Here we have calculated the volume per atom and basal-plane Drude plasma energy for 18 crystals of space group P6/mmm, using PBEsol as the method and the unnamed code as the program, and collected the results in a table.

| crystal | volume per atom (Å³) | basal-plane Drude plasma energy (eV) |
|---|---|---|
| NbAl2 | 16.015 | 4.65 |
| BaAu2 | 27.190 | 4.63 |
| TiB2 | 8.371 | 3.69 |
| ZrB2 | 10.076 | 4.53 |
| YPt5 | 17.727 | 4.65 |
| LaPt5 | 18.280 | 4.23 |
| BaLi5 | 28.099 | 2.51 |
| SrSi2 | 22.039 | 6.47 |
| LiPt5 | 17.249 | 5.08 |
| SrZn5 | 17.750 | 5.67 |
| HfB2 | 9.733 | 4.82 |
| NiGe | 13.781 | 3.94 |
| MoB2 | 8.624 | 8.00 |
| LaAg3B2 | 15.502 | 5.08 |
| VAl2 | 14.399 | 3.68 |
| PtSn | 20.649 | 3.40 |
| TaC2 | 8.895 | 10.28 |
| LaRu2 | 21.936 | 4.95 |

Of all the crystals listed, TaC2 has the highest basal-plane Drude plasma energy (10.28 eV) and BaLi5 the lowest (2.51 eV). If we compare the basal-plane Drude plasma energy with the volume per atom, no clear pattern appears in these data. The basal-plane Drude plasma energy of BaAu2 (4.63 eV) is almost equal to that of YPt5 (4.65 eV), and yet their values of volume per atom are clearly apart: 27.190 Å³ for BaAu2 and 17.727 Å³ for YPt5.